Shown below are 8 crystals that contain oxygen with their minimum direct gap and effective electron mass. All values were calculated with PBE using Quantum ESPRESSO. Before these calculations, the structures were relaxed with a different method, LDA.

| crystal | structure | minimum direct gap (eV) | electron mass (mₑ) |
|---|---|---|---|
| LuGaIn2O6 | R3 | 2.6 | 0.26 |
| TaAlGe2O6 | Fm-3m | 2.1 | 0.28 |
| Ca4P2O | I4/mmm | 1.4 | 0.28 |
| HfSiGeSnO8 | I-4m2 | 2.6 | 0.35 |
| SiO2 | P3_221 | 6.3 | 0.50 |
| SiGeO4 | C2 | 4.6 | 0.56 |
| SrTiSnPbO6 | I-4 | 3.0 | 0.65 |
| ScAlO3 | R-3 | 4.7 | 2.67 |

The effective electron mass ranges from 0.26 mₑ for LuGaIn2O6 to 2.67 mₑ for ScAlO3. As a rule, the crystals with the larger effective electron mass are also those whose minimum direct gap is larger. The trend does not hold everywhere. Compared with SiO2, SrTiSnPbO6 has a larger effective electron mass (0.65 mₑ against 0.50 mₑ), but its minimum direct gap is smaller (3.0 eV against 6.3 eV).